**Surface energy and mean nearest-neighbour distance computed for films that contain antimony**

The surface energy and mean nearest-neighbour distance of 11 films that contain antimony are given in the table. All of them were obtained from calculations with SevenNet-0 in SevenNet 0.13.0.

```
crystal	crystal structure	film	surface energy (J/m²)	mean nearest-neighbour distance (Å)
AlGa2Sb2As(100)	I-4m2	8.0 Å	0.10	2.696
LaSbTe(001)	P4/nmm	9.4 Å	0.24	3.256
In3Sb2As(11-20)	P3m1	4.5 Å	0.28	2.736
In2SbP(11-20)	R3m	4.4 Å	0.30	2.624
Ga2InSb2As(11-20)	P3m1	4.3 Å	0.31	2.579
Ga2InSb3(010)	Imm2	20.2 Å	0.33	2.713
AlIn2Sb2As(11-20)	P3m1	11.1 Å	0.37	2.650
Al2Ga3Sb5(11-20)	R3m	8.8 Å	0.39	2.656
AlIn4Sb2P3(010)	Cm	6.4 Å	0.41	2.559
Al4SbAs2P(11-20)	R3m	4.1 Å	0.43	2.419
OsSb2(100)	Pnnm	11.9 Å	1.59	2.611
```

There is a tendency for a higher surface energy to go with a smaller mean nearest-neighbour distance. It is a tendency, not a strict rule. Compare Al2Ga3Sb5(11-20) with Ga2InSb2As(11-20): the surface energy is 0.39 J/m² for Al2Ga3Sb5(11-20) and 0.31 J/m² for Ga2InSb2As(11-20), so Al2Ga3Sb5(11-20) has the higher surface energy. Even so, its mean nearest-neighbour distance of 2.656 Å is larger than the 2.579 Å of Ga2InSb2As(11-20).